The 7 films with (11-20) faces considered here were each calculated with PBE, using CP2K, and their band gap and electron affinity are collected in the table.

| crystal | crystal structure | film | band gap (eV) | electron affinity (eV) |
|---|---|---|---|---|
| YCuTeO(11-20) | P3m1 | 8.0 Å | 1.691 | 2.463 |
| ScAlO3(11-20) | R-3 | 10.2 Å | 3.472 | 2.969 |
| SiGe(11-20) | wurtzite | 9.9 Å, H-capped | 1.466 | 3.241 |
| ScInCu2O4(11-20) | P-3m1 | 5.0 Å | 0.330 | 4.041 |
| GePb4C3(11-20) | P3m1 | 7.9 Å | 0.208 | 4.246 |
| Si2GeC(11-20) | P3m1 | 3.5 Å | 0.185 | 4.431 |
| CdSiN2(11-20) | R3m | 9.5 Å | 0.340 | 4.666 |

Crystals with a larger band gap tend to have a smaller electron affinity, although the trend is not without exceptions. An exception is CdSiN2(11-20). Its band gap (0.340 eV) is larger than that of GePb4C3(11-20) (0.208 eV), yet its electron affinity, 4.666 eV, is larger than the 4.246 eV of GePb4C3(11-20). Among the crystals in the table, ScAlO3(11-20) has the largest band gap, at 3.472 eV, and Si2GeC(11-20) has the smallest band gap, at 0.185 eV.